The table lists the minimum direct gaps of 16 crystals that contain indium, calculated with evGW0@r2SCAN in VASP. All structures come from an earlier relaxation with r2SCAN. Mean atomic masses come from the chemical formulas, not from the calculations.

| crystal | structure | minimum direct gap (eV) | mean atomic mass (u) |
|---|---|---|---|
| In2TeSe | Fmmm | 0.617 | 109 |
| Ga3In2As5 | Imm2 | 0.887 | 81 |
| InCu2BSe4 | I-4 | 1.410 | 71 |
| InCu2BTe4 | I-4 | 1.441 | 95 |
| InAgS2 | I-42d | 1.476 | 72 |
| GaIn6P7 | R3 | 1.531 | 70 |
| GaInAg2S4 | I-42m | 1.566 | 66 |
| AlInBP3 | Cm | 1.678 | 41 |
| AlGa4In3N8 | Pm | 1.769 | 48 |
| AlGa2In2P5 | R3m | 1.949 | 55 |
| Al3In2As4P | Imm2 | 1.979 | 64 |
| InCu2BS4 | I-4 | 1.992 | 48 |
| YSc2InN4 | C2/m | 2.192 | 44 |
| MgIn2Se4 | I-42m | 2.317 | 81 |
| InCuSi2O6 | R3 | 2.550 | 33 |
| MgGaInO4 | R3m | 4.095 | 39 |

Of the crystals listed, MgGaInO4 has the largest minimum direct gap, at 4.095 eV, and In2TeSe the smallest, at 0.617 eV. In most cases, a crystal with a larger minimum direct gap has a lower mean atomic mass. MgIn2Se4 runs against this: its minimum direct gap is larger than that of AlInBP3 (2.317 eV against 1.678 eV), yet its mean atomic mass is higher (81 u against 41 u). The minimum direct gap follows no single direction along InCu2BS4 1.992 eV, InCu2BSe4 1.410 eV, InCu2BTe4 1.441 eV, where only one element changes down its group.

Some of these crystals exist only on paper, and calculations of this kind do not show which of them can be made.